Calculations with PBEsol in ABINIT gave the formation energy and band gap of 13 crystals of space group Fm-3m. The table below shows the results.

```
crystal     formation energy (eV/atom)  band gap (eV)
Rb2ZrCl6                        -2.042           3.53
Sr2TiSnO6                       -2.762           3.22
Ba2ScNbO6                       -3.219           2.73
ZrTiPb2O6                       -2.434           2.36
K2LiBiI6                        -1.148           1.87
HfTiGe2O6                       -2.134           1.70
ZrV3                             0.188           0.00
ScB12                           -0.216           0.00
YMg3                            -0.090           0.00
HfB12                           -0.203           0.00
ZnPt6Sn                         -0.357           0.00
Ba2ScNbS6                       -1.707           0.00
Ba2ScNbSe6                      -1.446           0.00
```

ZrV3 has the highest formation energy in the table (0.188 eV/atom). The lowest belongs to Ba2ScNbO6 (-3.219 eV/atom). The formation energy and the band gap tend to move in opposite directions. A higher formation energy usually goes with a smaller band gap. The tendency does not hold for Rb2ZrCl6 and Ba2ScNbO6. The formation energy of Rb2ZrCl6 is higher: -2.042 eV/atom against -3.219 eV/atom. But its band gap is larger: 3.53 eV against 2.73 eV.